This entry covers 13 crystals of space group R-3. Their Young's modulus, longitudinal speed of sound and band gap were calculated with PBE, using VASP. The mean atomic mass is given for reference. It follows from the formula alone.

```
crystal    mean atomic mass (u)  Young's modulus (GPa)  longitudinal speed of sound (km/s)  band gap (eV)
NaLiN2O6                  15.39                   44.2                                 5.0            3.0
Si                        28.09                  149.1                                 8.0            0.0
BaTiAl2O6                 33.52                  135.3                                 6.7            3.2
Y2ScAlO6                  34.57                  196.2                                 7.1            4.4
WSO6                      38.99                  306.3                                 7.0            1.9
Li2NbBiO6                 41.18                  184.2                                 6.1            1.3
SiSn3O8                   42.68                  276.4                                 7.2            1.0
MgHfO3                    50.16                  193.5                                 5.9            5.1
Sc2SnPbO6                 51.18                  146.9                                 5.8            3.0
Ti2SnPbO6                 51.76                   91.2                                 5.0            2.0
W3MoO12                   52.47                  282.1                                 7.2            0.4
TaSn2BiO6                 72.33                   92.3                                 3.9            2.0
Hf8O13                    77.90                  172.6                                 5.1            1.0
```

The longitudinal speed of sound is highest for Si, with 8.0 km/s. It is lowest for TaSn2BiO6, with 3.9 km/s. In this table, the Young's modulus tends to be higher where the longitudinal speed of sound is higher. Si has a higher longitudinal speed of sound than WSO6, at 8.0 km/s against 7.0 km/s. Yet its Young's modulus is lower, at 149.1 GPa against 306.3 GPa.

Band gaps calculated with PBE are usually smaller than measured ones. Some of these crystals exist only on paper. The calculations do not tell which of them can be made.